# Computed net spin moment per atom and density of states near the Fermi level for a set of crystals that contain selenium

The table below lists the net spin moment per atom and density of states near the Fermi level of 6 crystals that contain selenium. All values were calculated with rSCAN in GPAW. These calculations start from crystal structures that had been relaxed with PBE+D3(BJ).

```
crystal            net moment per atom (μB)  DOS within 0.2 eV of the Fermi level (states/eV per atom)
ReWTeSe3 (P3m1)                        0.15                                                      0.341
NbVSe4 (P-6m2)                         0.15                                                      0.454
VWSe4 (P-6m2)                          0.16                                                      0.098
VSbSe4 (P-6m2)                         0.16                                                      0.312
ScVTe2Se2 (P-6m2)                      0.18                                                      0.406
YMoSe3 (P3m1)                          0.39                                                      0.452
```

If we compare density of states near the Fermi level and net spin moment per atom, no consistent pattern emerges in this set.